The following table contains maximum gap near the Fermi level, change in volume per atom and distance to the site's neighbours for 11 point defects in crystals that contain germanium. The values were calculated with GPAW at the PBEsol level.

```
crystal	crystal structure	defect	max. gap near the Fermi level (eV)	change in volume (%)	mean distance to neighbours (Å)
Si2GeN4	Imma	S-doped, cell of 28 atoms	1.0	4.97	2.222
GeO2	rutile	F-doped, cell of 24 atoms	0.9	3.54	2.078
SiGe3C4	P-43m	In-doped, cell of 32 atoms	1.5	2.89	2.157
Si5Ge	I-4m2	Sb-doped, cell of 30 atoms	0.4	1.53	2.595
BeGeP2	I-42d	Li-doped, cell of 32 atoms	0.7	1.46	2.313
Ge3N4	Fd-3m	O-doped, cell of 28 atoms	1.6	1.25	2.063
ZrGePb2O6	I4mm	8.33% N	1.6	0.81	2.066
Si3GeO8	C2/m	N-doped, cell of 36 atoms	2.9	0.56	1.835
Ge3SnSe8	P-4	In-doped, cell of 24 atoms	1.2	-1.58	2.583
SiGe	P3m1	4.17% B	0.3	-1.76	2.132
Si3Ge5	Cm	B-doped, cell of 32 atoms	0.4	-2.68	2.126
```

Among the crystals listed, S-doped Si2GeN4 has the largest change in volume per atom, at 4.97 %, and B-doped Si3Ge5 the smallest, at -2.68 %. The distance to the site's neighbours and the change in volume per atom do not appear to be related in any clear way here. The change in volume per atom is 1.53 % for Sb-doped Si5Ge and -1.58 % for In-doped Ge3SnSe8, a clear difference, even though the distance to the site's neighbours is almost the same (2.595 Å and 2.583 Å).